**Computed lattice parameter a, band gap and formation energy of crystals of space group P4mm that contain lead**

For 11 crystals of space group P4mm that contain lead, we calculated lattice parameter a, band gap and formation energy with r2SCAN as implemented in VASP, and the results are collected below. Keep in mind that some of these crystals exist only on paper, and calculations like these cannot show whether all of them can be made.

| crystal | a (Å) | band gap (eV) | formation energy (eV/atom) |
|---|---|---|---|
| HfSnPb2O6 | 5.79 | 2.92 | -2.2348 |
| Ti2GePbO6 | 5.35 | 1.63 | -2.4913 |
| ZnPbS2 | 4.84 | 0.00 | -0.4739 |
| ZnSn2Pb2Te5 | 4.40 | 0.00 | -0.1397 |
| SnPbI2F2 | 4.17 | 2.05 | -1.6281 |
| Mg3Pb3Se4S2 | 4.15 | 1.32 | -0.9905 |
| Zn3Pb3Se4S2 | 4.13 | 0.00 | -0.5049 |
| Mn3Pb | 4.13 | 0.00 | 0.1273 |
| Re3Pb | 4.11 | 0.00 | 0.9759 |
| ZnPbO2 | 3.97 | 1.81 | -1.2168 |
| Fe3Pb | 3.85 | 0.00 | 0.4624 |

At one end of the formation energy range we find Re3Pb with 0.9759 eV/atom, and at the other end Ti2GePbO6 with -2.4913 eV/atom. On the whole, a crystal with a higher formation energy usually has a smaller band gap. The tendency does not hold for SnPbI2F2 and Ti2GePbO6. The formation energy is -1.6281 eV/atom for SnPbI2F2 and -2.4913 eV/atom for Ti2GePbO6, while the band gap is 2.05 eV and 1.63 eV respectively, so the band gap of SnPbI2F2 is larger. If we split the table, the 3 crystals that contain oxygen average -1.9810 eV/atom in formation energy, the remaining ones -0.2714 eV/atom.